## Crystals with the half-Heusler structure compared by density, minimum direct gap and lattice parameter a

Here we give calculated density, minimum direct gap and lattice parameter a for 15 crystals with the half-Heusler structure. All values come from r2SCAN+rVV10 runs in VASP.

```
crystal  density (g/cm³)  minimum direct gap (eV)  a (Å)
ThPdSn              9.83                     0.64  6.760
ScPdSb              7.15                     1.27  6.330
LiCdAs              5.26                     0.43  6.261
LiMgAs              3.03                     2.37  6.148
LiCdP               4.45                     1.10  6.076
LiMgP               1.94                     3.14  5.972
TiPdGe              7.31                     1.61  5.908
TaFeSb             11.56                     1.73  5.906
TiCoSb              7.61                     1.93  5.842
LaOF                6.17                     5.40  5.721
LiZnP               3.72                     2.19  5.690
TiNiGe              6.74                     1.60  5.611
TaCoSi             10.22                     1.88  5.584
VCoSi               5.91                     1.37  5.372
LiZnN               5.00                     1.07  4.859
```

Here the minimum direct gap does not follow the lattice parameter a in any obvious way. The lattice parameter a of LaOF is 5.721 Å and that of LiZnP is 5.690 Å, nearly equal, but the minimum direct gaps differ clearly, 5.40 eV versus 2.19 eV. Of all entries, LaOF has the largest minimum direct gap, at 5.40 eV, and LiCdAs the smallest, at 0.43 eV.